For 9 crystals that contain gallium, the elastic constant C12 and minimum optical phonon frequency were calculated with MACE-MPA-0 using MACE, and the results are collected in the table below.

```
crystal               C12 (GPa)  min. optical phonon at Γ (cm⁻¹)
Ga2CO (R-3m)                145                             -228
Sc2Ga2As3N (I4/mmm)          58                             -146
Al6GaBiAs6 (R3m)             52                               30
GaAu2BiO4 (P-3m1)            77                               34
Ba4AlGa3Si4H4 (P3m1)         31                               68
Gd2Al4Ga4Co (P4/mmm)         33                               68
ZnGaAgPt (F-43m)            127                               77
GaAlAs2 (P-4m2)              32                               93
ScAlGaN3 (P3m1)             150                              112
```

The elastic constant C12 ranges from 31 GPa for Ba4AlGa3Si4H4 to 150 GPa for ScAlGaN3. There is no obvious connection between the minimum optical phonon frequency and the elastic constant C12 of these crystals. By convention, imaginary phonon frequencies are reported here with a minus sign. Their presence shows that the structure, as it stands, is not stable.